Computed elastic constant C44 and density for a set of crystals that contain platinum

Below are 11 crystals that contain platinum with their elastic constant C44 and density. Every value comes from an EAM calculation in LAMMPS 22 Jul 2025.

| crystal | structure | C44 (GPa) | density (g/cm³) |
|---|---|---|---|
| TiAlCuPt | F-43m | 48 | 9.2 |
| Fe3Ni4Pt | R-3m | 49 | 11.0 |
| Co6NiPt | P4/mmm | 96 | 11.0 |
| CoNi4Cu2Pt | P3m1 | 48 | 11.0 |
| Ni6Pt | R-3m | 64 | 11.4 |
| AlPt | CsCl type | 34 | 12.0 |
| TaAlCuPt | F-43m | 46 | 12.5 |
| Ni2CuPt | P3m1 | 46 | 13.1 |
| Cu2AgPt | I-4m2 | 70 | 13.1 |
| CoNi2Pt3 | P4/mmm | 90 | 16.6 |
| Fe3Co2Pt7 | P-4m2 | 95 | 17.3 |

In this table, the elastic constant C44 and the density show no clear relation. Nearly the same elastic constant C44 does not mean the same density, as Co6NiPt (96 GPa, 11.0 g/cm³) and Fe3Co2Pt7 (95 GPa, 17.3 g/cm³) show.